Here you will find calculated values of the mean nearest-neighbour distance, density and minimum direct gap for 9 crystals that contain oxygen. The calculations were done with revTPSS in VASP. Please keep in mind that the mean atomic mass follows from the formula alone and did not come out of the calculations.

| crystal | mean nearest-neighbour distance (Å) | density (g/cm³) | minimum direct gap (eV) | mean atomic mass (u) |
|---|---|---|---|---|
| Hf2GeSnO8 (Immm) | 1.9804 | 7.96 | 2.1 | 56.36 |
| SrSb2O6 (P-31m) | 2.0728 | 5.32 | 3.4 | 47.46 |
| GaInO3 (R32) | 2.0402 | 6.78 | 1.7 | 46.51 |
| CaSnO3 (cubic perovskite) | 2.1963 | 5.14 | 2.6 | 41.36 |
| Cu2O (Pn-3m) | 1.8504 | 6.09 | 0.5 | 47.70 |
| LaNbO4 (P-4m2) | 2.1655 | 6.50 | 2.1 | 49.30 |
| WO3 (ReO3 type) | 1.9137 | 6.87 | 1.5 | 57.96 |
| KLaTi2O6 (P4/mmm) | 2.1090 | 5.08 | 2.1 | 36.97 |
| Rb2Li2Br2O (I4/mmm) | 2.5964 | 3.47 | 2.3 | 51.52 |

The mean nearest-neighbour distance and the minimum direct gap tend to go together in this table: a larger mean nearest-neighbour distance usually comes with a larger minimum direct gap. Not every pair follows the trend. LaNbO4, whose mean nearest-neighbour distance is larger than that of SrSb2O6 (2.1655 Å versus 2.0728 Å), has a minimum direct gap of 2.1 eV, which is smaller than the 3.4 eV found for SrSb2O6. SrSb2O6 has the largest minimum direct gap in this set, 3.4 eV, while Cu2O has the smallest, 0.5 eV.